Calculated mean nearest-neighbour distance, formation energy and density of crystals of three elements

The table lists the mean nearest-neighbour distance, formation energy and density of 11 crystals of three elements, calculated with r2SCAN in the unnamed code. The mean atomic mass column followed directly from each formula and was not calculated.

```
crystal           mean atomic mass (u)  mean nearest-neighbour distance (Å)  formation energy (eV/atom)  density (g/cm³)
VPdPt (Fmm2)                     117.5                               2.6751                      -0.461             13.7
HgSn3Se4 (R-3m)                  109.1                               2.9624                      -0.336              6.9
TaAlRu2 (P4/mmm)                 102.5                               2.6573                      -0.750             11.7
Fe2RuSn (F-43m)                   82.9                               2.6475                       0.030              9.6
TiPtSi2 (Pmc2_1)                  74.8                               2.4079                      -0.515              8.4
VGaGe2 (P6_3mc)                   66.5                               2.5065                       0.351              6.1
Na6BiSb (P-6m2)                   58.6                               3.1303                      -0.538              3.3
Zr4C3O (R-3m)                     52.1                               2.2948                      -1.540              6.7
MgSnO2 (P4/nmm)                   43.8                               2.0484                      -1.934              4.9
Si4Ge3C (P3m1)                    42.8                               2.2116                       0.277              3.9
HfTi3O8 (Immm)                    37.5                               1.9619                      -3.409              5.7
```

The mean nearest-neighbour distance was largest for Na6BiSb, with 3.1303 Å, and smallest for HfTi3O8, with 1.9619 Å. A larger mean nearest-neighbour distance tended to go with a higher mean atomic mass. Na6BiSb and TaAlRu2 went against this tendency. Na6BiSb had the larger mean nearest-neighbour distance (3.1303 Å against 2.6573 Å), yet its mean atomic mass (58.6 u) was lower than that of TaAlRu2 (102.5 u).